Point defects in crystals that contain germanium: calculated substitution energy and change in volume per atom

Using VASP with PBE, the substitution energy and change in volume per atom were calculated for 9 point defects in crystals that contain germanium, and the table below presents them side by side.

| crystal | crystal structure | defect | substitution energy (eV) | change in volume (%) |
|---|---|---|---|---|
| Si3Ge | R3m | As-doped, cell of 28 atoms | 0.447 | -0.351 |
| GeSn3O8 | Immm | Cl-doped, cell of 24 atoms | 3.381 | 8.334 |
| Si2GeN4 | Cc | O-doped, cell of 28 atoms | 0.496 | 1.525 |
| Si5GeN8 | Pm | In-doped, cell of 28 atoms | 5.917 | 4.893 |
| WGeO5 | Pmma | Nb-doped, cell of 28 atoms | -1.493 | 0.635 |
| Pt4Si3Ge | Pm | Sb-doped, cell of 32 atoms | 1.157 | 2.542 |
| SiGeSnN4 | Imma | Al-doped, cell of 28 atoms | -1.315 | -0.354 |
| PdIrGe | P-62m | Al-doped, cell of 27 atoms | -0.566 | -0.170 |
| Pd4Si3Ge | R3 | Sn-doped, cell of 32 atoms | 0.265 | 1.508 |

On the whole, the substitution energy and the change in volume per atom rise together: where the substitution energy is higher, the change in volume per atom is mostly larger too, with some exceptions. As-doped Si3Ge and Nb-doped WGeO5 run against this tendency. As-doped Si3Ge has the higher substitution energy (0.447 eV against -1.493 eV), while its change in volume per atom of -0.351 % is smaller than the 0.635 % of Nb-doped WGeO5. The two ends of the table in substitution energy are In-doped Si5GeN8, with 5.917 eV, and Nb-doped WGeO5, with -1.493 eV, the former having the highest substitution energy and the latter the lowest substitution energy.

The defect energies refer to neutral defects, with atoms exchanged with the pure elements.